Density, shear modulus and bulk modulus of 6 crystals that contain nitrogen, from PBE calculations in the unnamed plane-wave code.

```
crystal              density (g/cm³)  shear modulus (GPa)  bulk modulus (GPa)
Y2Sc6CN (Fm-3m)                  3.8                   23               74.79
TiPN3 (Amm2)                     3.1                   63              175.16
Nb5C2N3 (R-3m)                   8.0                  148              293.86
Zr3Hf2NbC3N3 (P31m)              9.1                  138              239.18
Y2Sc3AlN6 (C2/m)                 4.8                  121              182.81
TiTaN2 (I4_1/amd)               10.4                  163              305.25
```

The order by bulk modulus matches the order by shear modulus exactly. Bulk modulus ranges from 74.79 GPa for Y2Sc6CN to 305.25 GPa for TiTaN2.